For 11 crystals of space group R-3m that contain oxygen, the volume per atom and lattice parameter c given below were computed with SIESTA 5.4.2 at the vdW-DF-C09 level.

<table>
<tr><th>crystal</th><th>volume per atom (Å³)</th><th>c (Å)</th></tr>
<tr><td>LiRhO2</td><td>9.398</td><td>13.955</td></tr>
<tr><td>LiAlO2</td><td>8.227</td><td>14.301</td></tr>
<tr><td>Mg3ZnGe2O8</td><td>10.336</td><td>14.345</td></tr>
<tr><td>LiVO2</td><td>8.278</td><td>14.901</td></tr>
<tr><td>NaGaO2</td><td>10.460</td><td>16.023</td></tr>
<tr><td>CoPtO2</td><td>10.181</td><td>17.836</td></tr>
<tr><td>KGaO2</td><td>12.187</td><td>17.866</td></tr>
<tr><td>KScO2</td><td>13.449</td><td>18.158</td></tr>
<tr><td>MgHgO2</td><td>13.425</td><td>18.160</td></tr>
<tr><td>SrHgO2</td><td>19.466</td><td>19.141</td></tr>
<tr><td>BaHgO2</td><td>22.742</td><td>19.500</td></tr>
</table>

- The lattice parameter c ranges from 13.955 Å for LiRhO2 to 19.500 Å for BaHgO2.
- Crystals with a larger lattice parameter c tend to have a larger volume per atom.
- One departure from the trend concerns LiAlO2 and LiRhO2: the lattice parameter c of LiAlO2 is larger (14.301 Å versus 13.955 Å), yet its volume per atom (8.227 Å³) is smaller than that of LiRhO2 (9.398 Å³).
- The mean lattice parameter c is 14.386 Å for the 3 crystals that contain lithium and 17.629 Å for all others.